## Table of electron–phonon coupling constant and Fermi velocity for crystals that contain carbon

The table below lists the electron–phonon coupling constant and Fermi velocity of 14 crystals that contain carbon, all calculated with PBEsol in the unnamed code.

| crystal | electron–phonon coupling λ | mean Fermi velocity (×10⁵ m/s) |
|---|---|---|
| VWC2 (P-3m1) | 0.718 | 3.4 |
| Hf2InC (R3m) | 0.151 | 6.2 |
| VWC2 (Pmm2) | 0.656 | 3.0 |
| NbWC2 (Imm2) | 0.574 | 3.4 |
| Nb2AlC (R3m) | 0.369 | 4.9 |
| Ti2CN (R3m) | 0.326 | 4.0 |
| HfTiC2 (R-3m) | 0.207 | 5.7 |
| Hf2CN (R-3m) | 0.422 | 9.0 |
| ZrTiC2 (P4/mmm) | 0.239 | 4.8 |
| Hf2C (R-3m) | 0.350 | 3.9 |
| Ti2AlC (R3m) | 0.160 | 4.1 |
| HfMoPC (P3m1) | 0.452 | 3.2 |
| HfC (rock salt) | 0.177 | 6.0 |
| Ta2AlC (R3m) | 0.307 | 5.6 |

- As a rule, though with exceptions, the Fermi velocity is lower where the electron–phonon coupling constant is larger.
- This does not hold for Hf2CN and Ti2AlC, though: the electron–phonon coupling constant of Hf2CN is larger (0.422 compared with 0.160), yet its Fermi velocity is higher than that of Ti2AlC (9.0 ×10⁵ m/s compared with 4.1 ×10⁵ m/s).
- Of all the crystals here, Hf2InC has the smallest electron–phonon coupling constant, 0.151, and VWC2 (P-3m1) the largest, 0.718.
- Averaged over the 3 crystals that contain tungsten, the electron–phonon coupling constant is 0.649. For the rest it is 0.287.